### Table of formation energies for crystals of space group Cm

For 12 crystals of space group Cm I ran PBE calculations in SIESTA to get the formation energies. The values are in the table. Mean atomic masses follow from the formulas alone.

| crystal | mean atomic mass (u) | formation energy (eV/atom) |
|---|---|---|
| Ga5SbAs4 | 77.01 | −0.311 |
| Si4Ge5C3 | 42.63 | 0.354 |
| Cs2Fe2I3Cl3 | 86.46 | −1.249 |
| Ni7PtSi8 | 51.91 | −0.489 |
| K2BrClO6 | 28.95 | −0.764 |
| Rb2BrClO6 | 38.23 | −0.772 |
| ZrWAs2O2 | 76.15 | −1.200 |
| Si5Ge4SnC2 | 47.81 | 0.260 |
| Mg2HfGeO6 | 39.57 | −2.501 |
| Ga8AsP7 | 53.10 | −0.414 |
| Na2BrClO6 | 25.73 | −0.641 |
| Ta5NbC3 | 114.85 | −0.612 |

The formation energy runs from −2.501 eV/atom for Mg2HfGeO6 up to 0.354 eV/atom for Si4Ge5C3. There is no clear trend linking the formation energy to the mean atomic mass across these rows. I split the table: the 3 crystals that contain silicon average 0.042 eV/atom in formation energy, the remaining ones −0.940 eV/atom. In Na2BrClO6 −0.641 eV/atom, K2BrClO6 −0.764 eV/atom, Rb2BrClO6 −0.772 eV/atom, where only one element changes down a group, the formation energy decreases every time.